Computed surface energy, density of states near the Fermi level, work function and mean nearest-neighbour distance of films with (100) faces

This memo covers 15 films with (100) faces. For each one the table gives surface energy, density of states near the Fermi level, work function and mean nearest-neighbour distance, as calculated with PBE in VASP.

```
crystal         crystal structure    film  surface energy (J/m²)  DOS within 0.2 eV of the Fermi level (states/eV per atom)  work function (eV)  mean nearest-neighbour distance (Å)
PtIr(100)                    C2/m  18.0 Å                   1.81                                                        1.4                5.54                                2.696
AlCo2Ni(100)               I4/mmm   7.1 Å                   2.19                                                        1.3                4.49                                2.440
ZrSi(100)                    Pnma   3.5 Å                   2.29                                                        0.9                3.04                                2.565
CoB(100)                     Pnma   5.2 Å                   2.98                                                        0.8                4.33                                1.901
HfNi2Si2(100)              I4/mmm   5.6 Å                   2.21                                                        0.8                4.61                                2.348
NiIrGe2(100)               Pmn2_1   7.3 Å                   1.53                                                        0.6                4.65                                2.401
PtRuO4(100)                  Cmmm   9.7 Å                   1.09                                                        0.6                6.24                                1.962
CoCuSi2(100)               Pmn2_1   3.4 Å                   1.54                                                        0.5                4.63                                2.224
Pt2SiGe(100)               Pmn2_1   3.7 Å                   0.84                                                        0.5                4.83                                2.457
CoNiMoSi6(100)               I4mm   7.3 Å                   1.38                                                        0.5                4.71                                2.344
NbSiAs(100)                P4/nmm  10.5 Å                   1.82                                                        0.4                4.42                                2.587
Ti6CN5(100)                  C2/m   9.0 Å                   2.55                                                        0.4                3.06                                2.059
VO2(100)                 P4_2/mnm   6.9 Å                   0.54                                                        0.4                5.76                                1.842
Zn2Al5(100)                  C2/m  14.1 Å                   0.74                                                        0.4                4.12                                2.759
CuAs2(100)                   Pnnm  11.9 Å                   0.77                                                        0.4                4.34                                2.389
```

- The mean nearest-neighbour distance is largest for Zn2Al5(100), at 2.759 Å, and smallest for VO2(100), at 1.842 Å.
- We could not find any clear link between mean nearest-neighbour distance and work function in these results.
- For ZrSi(100) and NbSiAs(100) the mean nearest-neighbour distance is almost equal (2.565 Å vs. 2.587 Å), whereas the work function is clearly different (3.04 eV vs. 4.42 eV).